# Mean nearest-neighbour distance, formation energy and density in crystals that contain lanthanum, computed values

Below are 10 crystals that contain lanthanum. We calculated their mean nearest-neighbour distance, formation energy and density with MACE-MPA-0, using MACE 0.3.16.

```
crystal,structure,mean nearest-neighbour distance (Å),formation energy (eV/atom),density (g/cm³)
LaAu2Sn,Heusler,3.15,-0.73,11.26
La3Rh3SnSb2,Amm2,2.93,-0.96,8.62
La2InNi2,P4/mbm,2.82,-0.46,7.43
La2SnPbS6,I4/m,2.63,-1.04,5.13
LaFe4P12,Im-3,2.30,-0.62,5.09
LaLuO3,I4/mcm,2.22,-3.61,8.24
NaLaZrHfO6,Cm,2.15,-3.37,6.41
La2InRuO6,I4/m,2.14,-2.38,7.29
LaYSc2O6,P-6m2,2.13,-3.65,4.72
LaAl2AsO6,R32,1.99,-2.64,5.63
```

As a rule, a larger mean nearest-neighbour distance comes with a higher formation energy. There may be exceptions. Take LaAu2Sn and La2InNi2. The mean nearest-neighbour distance of LaAu2Sn is larger (3.15 Å vs. 2.82 Å), but its formation energy is lower (-0.73 eV/atom vs. -0.46 eV/atom). This goes against the trend. Compare La3Rh3SnSb2 with LaFe4P12 as well. The mean nearest-neighbour distance is 2.93 Å for La3Rh3SnSb2 and 2.30 Å for LaFe4P12. So La3Rh3SnSb2 has the larger mean nearest-neighbour distance. But the formation energy of La3Rh3SnSb2 (-0.96 eV/atom) is lower than that of LaFe4P12 (-0.62 eV/atom). This is a further exception. 5 crystals in the table contain oxygen. Their mean formation energy is -3.13 eV/atom. For the others, the mean is -0.76 eV/atom.